Computed ionisation energy and band gap of selected films that contain germanium

The following table summarises the ionisation energy and band gap of 10 films that contain germanium, each calculated with HSE06 as implemented in the unnamed code.

```
crystal          crystal structure    film  ionisation energy (eV)  band gap (eV)
ZrGe2O6(11-20)               P-31m   9.8 Å                   8.666          5.420
Zn2GeSnAs4(100)                I-4  14.4 Å                   5.361          0.874
MgAg2GeTe4(100)              I-42m  12.7 Å                   6.029          0.958
MgGeO3(10-11)                  R-3   4.1 Å                   6.397          4.454
In2GeTe(110)                 I-42d   6.8 Å                   4.952          0.875
GeN2(001)                     Pa-3  11.7 Å                   5.498          2.428
CdGeN2(010)                 Pna2_1  10.3 Å                   6.342          2.148
Cu2GeSe2S(100)              Cmc2_1  11.5 Å                   5.482          1.496
Ga2GeTe(110)                 I-42d   8.4 Å                   4.978          1.170
GeO2(10-11)                 P3_121  13.8 Å                   8.683          2.156
```

At the two ends of the range in ionisation energy are GeO2(10-11), with 8.683 eV, and In2GeTe(110), with 4.952 eV. In most cases, a larger band gap goes together with a higher ionisation energy. The trend does not hold for MgGeO3(10-11) and GeO2(10-11). Although MgGeO3(10-11) has the larger band gap of the two (4.454 eV against 2.156 eV), its ionisation energy is lower than that of GeO2(10-11) (6.397 eV against 8.683 eV). The band gap hardly distinguishes CdGeN2(010) (2.148 eV) from GeO2(10-11) (2.156 eV), but the ionisation energy does: 6.342 eV against 8.683 eV.